# Results for crystals of space group R-3m: formation energy, minimum direct gap and effective electron mass

For 17 crystals of space group R-3m, the formation energy, minimum direct gap and effective electron mass were calculated with r2SCAN using VASP. The results are given in the table below.

| crystal | formation energy (eV/atom) | minimum direct gap (eV) | electron mass (mₑ) |
|---|---|---|---|
| K2CaC2O6 | -2.20 | 5.1 | 0.864 |
| CsBiTe2 | -0.74 | 1.6 | 0.170 |
| KBiS2 | -0.94 | 2.1 | 0.268 |
| Sc3Zn2AlO8 | -3.11 | 3.9 | 0.402 |
| Ge5SnN8 | -0.02 | 1.8 | 0.188 |
| GaAuS2 | -0.50 | 1.8 | 0.265 |
| In3BN4 | 0.56 | 0.8 | 0.117 |
| Cs2LiInCl6 | -1.95 | 4.0 | 0.833 |
| Ba2PCl | -1.96 | 1.4 | 0.486 |
| NaNbN2 | -1.04 | 1.6 | 0.628 |
| NaTlSe2 | -0.66 | 0.6 | 0.330 |
| Al4Br7 | -0.87 | 2.8 | 0.502 |
| Li3AgSe2 | -0.88 | 2.0 | 0.477 |
| Zn2AlGa3O8 | -2.26 | 3.6 | 0.285 |
| LiCuCl2 | -1.23 | 2.7 | 0.409 |
| NaAsSe2 | -0.58 | 1.5 | 0.167 |
| CaCN2 | -1.08 | 4.8 | 0.595 |

With 0.56 eV/atom, In3BN4 showed the highest formation energy of all entries. At the other end, the formation energy of Sc3Zn2AlO8 was -3.11 eV/atom. In most cases, a higher formation energy was accompanied by a smaller effective electron mass. For NaNbN2 and Sc3Zn2AlO8, the relation was reversed: NaNbN2 had the higher formation energy (-1.04 eV/atom, compared with -3.11 eV/atom), yet its effective electron mass (0.628 mₑ) was larger than that of Sc3Zn2AlO8 (0.402 mₑ). Al4Br7 and Zn2AlGa3O8 were also an exception: Al4Br7 had the higher formation energy (-0.87 eV/atom against -2.26 eV/atom), yet its effective electron mass was larger than that of Zn2AlGa3O8 (0.502 mₑ against 0.285 mₑ).